Table of substitution energy, change in volume per atom and density of states near the Fermi level for arsenic-doped crystals

This table holds 6 arsenic-doped crystals. Its columns give the substitution energy, change in volume per atom and density of states near the Fermi level. All values came from r2SCAN calculations in VASP.

| crystal | crystal structure | defect | substitution energy (eV) | change in volume (%) | DOS within 0.4 eV of the Fermi level (states/eV per atom) |
|---|---|---|---|---|---|
| Nb4CoP | P4/mcc | As-doped, cell of 24 atoms | 0.9 | 1.19 | 0.795 |
| Ge | diamond | As-doped, cell of 32 atoms | 0.7 | 0.98 | 0.178 |
| TaSi2 | P6_222 | As-doped, cell of 27 atoms | 0.6 | 0.62 | 0.282 |
| Cu3SbSe4 | I-42m | As-doped, cell of 32 atoms | 0.4 | −1.35 | 0.343 |
| Si3GeC2 | I-4m2 | As-doped, cell of 30 atoms | −0.2 | 0.12 | 0.108 |
| Si4GeC3 | P-43m | As-doped, cell of 32 atoms | −1.4 | −0.63 | 0.040 |

The substitution energy ranged from −1.4 eV for As-doped Si4GeC3 to 0.9 eV for As-doped Nb4CoP. We saw a tendency in the table. Where the change in volume per atom was larger, the substitution energy was mostly higher too.

An exception appeared with As-doped Si3GeC2. Its change in volume per atom of 0.12 % exceeded the −1.35 % of As-doped Cu3SbSe4. Its substitution energy of −0.2 eV was nonetheless lower than that of As-doped Cu3SbSe4, which was 0.4 eV. The 3 crystals that contain silicon had a mean substitution energy of −0.3 eV. The others averaged 0.7 eV. All defects were neutral. Atoms were exchanged with the pure elements to get the energies.